Table of effective electron mass and minimum direct gap for crystals of three elements

Listed here are 17 crystals of three elements together with their effective electron mass and minimum direct gap, as calculated in GPAW 26.7.0 at the rSCAN level. Before these calculations, the structures had been relaxed using PBEsol. The mean atomic mass column is derived from the formula, not from the calculations.

```
crystal,electron mass (mₑ),mean atomic mass (u),minimum direct gap (eV)
Sc2H2C (I-4m2),1.87,20.79,1.731
Lu2H2C (I-4m2),1.46,72.79,1.595
TiSiO4 (Cmmm),0.91,23.32,1.524
ScGaSb2 (P3m1),0.69,89.55,0.817
YScN2 (P3m1),0.66,40.47,2.193
TaGaC2 (P6_3mc),0.40,68.67,1.409
LiGaS2 (P-3m1),0.39,35.20,2.462
VCoSi (half-Heusler),0.38,45.99,1.362
TiSiC2 (P6_3mc),0.38,24.99,1.193
KSnP (P6_3mc),0.34,62.93,1.365
Al2AsP (P3m1),0.33,39.96,2.523
CaAl2Se4 (I-4),0.31,58.56,3.564
MgZnO2 (R-3m),0.30,30.42,3.701
K5AgSe3 (P-62m),0.29,60.03,1.478
K5CuSe3 (P-62m),0.29,55.11,0.921
YAlN2 (P3m1),0.27,35.98,2.929
Zn3SeS2 (P3m1),0.18,56.54,2.153
```

Within this set, the effective electron mass and the minimum direct gap vary largely independently of each other. Among the 3 crystals that contain scandium, the effective electron mass averages 1.07 mₑ. Among the remaining crystals it averages 0.45 mₑ.